Calculated mean nearest-neighbour distance and density of crystals that contain indium

For 17 crystals that contain indium we have calculated the mean nearest-neighbour distance and density with PBE, using VASP, and the results are collected in the following table. Unlike the other columns, the mean atomic mass is not calculated but follows from the formula alone.

```
crystal         structure  mean nearest-neighbour distance (Å)  mean atomic mass (u)  density (g/cm³)
InSn3          Cu3Au type                                3.406                   118            6.995
In3Au8Bi            P-6m2                                2.850                   177           14.313
AlGaIn3Sb5             Cm                                2.767                   105            5.147
Al2In4Sb3As3           Cm                                2.659                    92            4.986
In5As2P3            I-4m2                                2.608                    82            4.900
AlIn7As6P2             Pm                                2.589                    84            4.975
AlIn4As4P              Cm                                2.588                    82            4.886
In2Fe3               R-3m                                2.582                    79            8.136
Ga4In6Sb3AsP6          Pm                                2.548                    80            4.850
GaInS3                R32                                2.508                    56            4.486
In2O3                Ia-3                                2.170                    56            6.754
Sc3InN4              Pmm2                                2.151                    38            4.540
AlInB6Sb4P4            Cm                                2.064                    51            4.824
Al5InN6              P2/m                                2.049                    28            4.998
ScAl4Ga2InN8         I4mm                                2.022                    32            5.433
Ga3In3WO12             R3                                1.970                    49            6.878
Al3In2CuO8             Cm                                1.903                    36            5.216
```

The highest density in the table belongs to In3Au8Bi (14.313 g/cm³), the lowest to GaInS3 (4.486 g/cm³). In this set of crystals, knowing the density tells us little about the mean atomic mass. The two show no clear connection. The density of Al2In4Sb3As3 (4.986 g/cm³) is close to that of Al5InN6 (4.998 g/cm³). Their mean atomic mass, however, differs clearly, 92 u against 28 u.